For 19 point defects in crystals that contain selenium the calculated defect formation energy and density of states near the Fermi level are given below. The calculations used PBEsol and were run in GPAW.

| crystal | crystal structure | defect | defect formation energy (eV) | DOS within 0.4 eV of the Fermi level (states/eV per atom) |
|---|---|---|---|---|
| Ta4GaSe8 | F-43m | Ga-on-Se antisite (3-fold site), cell of 26 atoms | 2.854 | 0.391 |
| Ti3SeS5 | – | S vacancy (site 2 of 5), sheet, cell of 26 atoms | 2.058 | 0.353 |
| ZrTiSeC | R3m | Ti-on-Zr antisite, cell of 28 atoms | 0.408 | 0.396 |
| PtTeSe | P3m1 | Te-on-Pt antisite, cell of 27 atoms | 1.639 | 0.363 |
| Y2TeSe | R-3m | Te vacancy, cell of 27 atoms | 3.481 | 0.483 |
| NbWSe2S2 | – | Se vacancy (next to 2 Nb and 1 W), sheet, cell of 35 atoms | 2.483 | 0.422 |
| NbW2Se3S3 | – | Se vacancy (next to 3 W), sheet, cell of 26 atoms | 2.707 | 0.361 |
| PdSeS | P2_1/c | Se-on-S antisite, cell of 24 atoms | 0.089 | 0.225 |
| PdSe2 | Pa-3 | Se interstitial, cell of 25 atoms | 3.162 | 0.493 |
| GaInSe2 | P4/mmm | Se vacancy (next to 2 Ga and 4 In), cell of 31 atoms | 1.254 | 0.330 |
| Pt3Se4S2 | C2/m | S vacancy, cell of 26 atoms | 1.928 | 0.301 |
| LiAlNi4Se8 | F-43m | Ni vacancy, cell of 27 atoms | 1.790 | 0.604 |
| NiSe2 | Pa-3 | Ni-on-Se antisite, cell of 24 atoms | 1.162 | 0.692 |
| PdPtTe2Se2 | P3m1 | Pd interstitial, cell of 37 atoms | 0.183 | 0.402 |
| Nb5Se4 | I4/m | Nb interstitial, cell of 28 atoms | 2.643 | 0.574 |
| GaIn2Te2Se | P3m1 | Se vacancy, cell of 23 atoms | 1.446 | 0.359 |
| CuSe2 | Pa-3 | Se vacancy, cell of 23 atoms | 0.981 | 0.567 |
| Ni4As3Se5 | R3 | As-on-Se antisite (site 3 of 3), cell of 24 atoms | -0.181 | 0.507 |
| ZnCuSe2 | R3m | Se vacancy (next to 3 Cu and 1 Zn), cell of 27 atoms | 1.536 | 0.421 |

The Ni-on-Se antisite in NiSe2 has the highest density of states near the Fermi level here, at 0.692 states/eV per atom, and the Se-on-S antisite in PdSeS the lowest, at 0.225 states/eV per atom. Sorting by defect formation energy does not bring the densities of states near the Fermi level into any recognisable order. The 3 crystals that contain nickel have a mean density of states near the Fermi level of 0.601 states/eV per atom, the others one of 0.403 states/eV per atom. The defect energies are for neutral defects, with atoms exchanged with the pure elements.